Below are bulk modulus, Young's modulus and Debye temperature for 10 crystals that contain titanium. Every value comes from PET-MAD-S 1.6 calculations done in UPET.

| crystal | structure | bulk modulus (GPa) | Young's modulus (GPa) | elastic Debye temperature (K) |
|---|---|---|---|---|
| HfTiMoSi6 | P2 | 152.52 | 295 | 600 |
| Ti4AlSi3 | I4/mmm | 127.29 | 104 | 410 |
| TiTa2VC2 | Pm | 209.73 | 282 | 461 |
| Ti2MoCN2 | P3m1 | 268.71 | 328 | 684 |
| Ti6AlInC2 | Fm-3m | 149.34 | 188 | 513 |
| HfTiNb2N4 | Pmm2 | 235.40 | 440 | 671 |
| TiCrBi2O8 | I-4 | 123.58 | 113 | 351 |
| Cs2TiAg2Se4 | P4_2/mcm | 24.39 | 34 | 171 |
| TiCu4GeS6 | Cm | 79.13 | 66 | 302 |
| Ti6V3WSi6 | P312 | 155.82 | 258 | 582 |

Set side by side, Young's modulus and Debye temperature mostly move in the same direction, a higher Young's modulus going with a higher Debye temperature. An exception is TiTa2VC2 against Ti6AlInC2. Its Young's modulus is higher (282 GPa against 188 GPa), yet its Debye temperature is lower (461 K against 513 K). Looking down the Young's modulus column, the values run from 34 GPa for Cs2TiAg2Se4 to 440 GPa for HfTiNb2N4.